Crystals of two elements, with calculated elastic constant C11, mean nearest-neighbour distance and longitudinal speed of sound

For 16 crystals of two elements, the elastic constant C11, mean nearest-neighbour distance and longitudinal speed of sound were calculated with PET-OMat-S, using UPET. The results are given in the following table.

```
crystal,C11 (GPa),mean nearest-neighbour distance (Å),longitudinal speed of sound (km/s)
PtRu4 (I4/mmm),530.0,2.632,5.7
CoRu (P4/mmm),410.7,2.578,6.1
AlN (rock salt),378.7,2.034,10.9
Fe2Ir7 (P-31m),367.6,2.656,4.3
Co3B (P-3m1),241.4,2.127,5.9
Pd3Ge (Cu3Au type),222.1,2.779,4.8
Co3Ge (Cu3Au type),197.3,2.523,5.1
Zr10Pb7 (P-31m),169.4,2.960,4.1
IrPb (NiAs type),143.0,2.810,3.4
Ge3C (P-4m2),140.0,2.182,5.4
AlAg (NiAs type),112.5,2.816,4.3
Sc4Te (P-42_1c),99.0,2.895,4.9
LuHg (CsCl type),94.7,3.157,2.9
Cd7Pd3 (Im-3m),79.0,2.802,2.9
CuBr (zinc blende),53.9,2.469,3.5
SiSe2 (I-42d),38.0,2.312,3.1
```

In general, the longitudinal speed of sound is higher where the elastic constant C11 is higher. Fe2Ir7 and Ge3C do not follow the tendency. The elastic constant C11 is 367.6 GPa for Fe2Ir7 and 140.0 GPa for Ge3C, so higher for Fe2Ir7, while the longitudinal speed of sound of Fe2Ir7 (4.3 km/s) is lower than that of Ge3C (5.4 km/s). Likewise, Zr10Pb7 has the higher elastic constant C11 when compared with Sc4Te, with 169.4 GPa against 99.0 GPa. Its longitudinal speed of sound is nevertheless lower: 4.1 km/s for Zr10Pb7 and 4.9 km/s for Sc4Te. The elastic constant C11 ranges from 38.0 GPa for SiSe2 to 530.0 GPa for PtRu4.